### Crystals that contain cobalt and their formation energy and band gap on the k-point mesh

The table lists the formation energy and band gap on the k-point mesh of 9 crystals that contain cobalt, as calculated with PBE+U in VASP. A gap below 0.1 eV counts as zero.

```
crystal              formation energy (eV/atom)  gap on the k-point mesh (eV)
KCoAsO4 (R-3)                            −1.821                          2.23
Na3CoNiO4 (Cmcm)                         −1.447                          1.88
KCdCoF6 (Imma)                           −2.521                          1.98
CrCo2O5 (Cmcm)                           −1.473                          0.00
NdCoSeO6 (P-31c)                         −2.006                          2.41
HfCoAgF7 (Cmcm)                          −3.009                          2.60
Rb2Co2O3F2 (Cm)                          −1.931                          1.32
Mn8CoNiO10 (P1)                          −1.780                          0.11
Eu2Ga10Co3 (P4/mbm)                      −0.282                          0.00
```

Crystals with a larger band gap on the k-point mesh tend to have a lower formation energy. An exception is formed by Na3CoNiO4 and Mn8CoNiO10: Na3CoNiO4 has the larger band gap on the k-point mesh (1.88 eV against 0.11 eV), yet its formation energy is higher (−1.447 eV/atom against −1.780 eV/atom). Among the crystals listed, Eu2Ga10Co3 has the highest formation energy, at −0.282 eV/atom, and HfCoAgF7 the lowest, at −3.009 eV/atom.